# Crystals of three elements and their densities of states near the Fermi level

For 13 crystals of three elements, the densities of states near the Fermi level were calculated with PBE using Quantum ESPRESSO 7.5 and are given below. The geometries were taken from an earlier relaxation with PBEsol. The column of mean atomic mass is taken from the formulae and does not depend on the calculations.

```
crystal,structure,DOS within 0.2 eV of the Fermi level (states/eV per atom),mean atomic mass (u)
NiAuSn8,C222,0.388,120.5
In4Ag3Sn,Pm,0.371,112.7
NiPd2Sn,Pmmn,0.497,97.6
HfSiGe,F222,0.314,93.1
Ni3Ag3Mo2,Pm,0.840,86.4
Fe2ReSi,Heusler,0.697,81.5
ZrNi4Ag,F-43m,0.650,72.3
ScCrMo2,P2/m,1.065,72.2
Li3WBr6,Fm-3m,0.878,68.4
Ti3Mo3Si4,Amm2,0.752,54.4
TiMoN2,P6_3/mmc,0.596,43.0
ZnCuO2,P4/nmm,0.307,40.2
TiNbO4,I-4m2,0.568,34.1
```

Values of density of states near the Fermi level extend from 0.307 states/eV per atom, calculated for ZnCuO2, up to 1.065 states/eV per atom, calculated for ScCrMo2. No consistent connection is found here between density of states near the Fermi level and mean atomic mass. A mean density of states near the Fermi level of 0.813 states/eV per atom is found for the 4 crystals that contain molybdenum. The others average 0.519 states/eV per atom.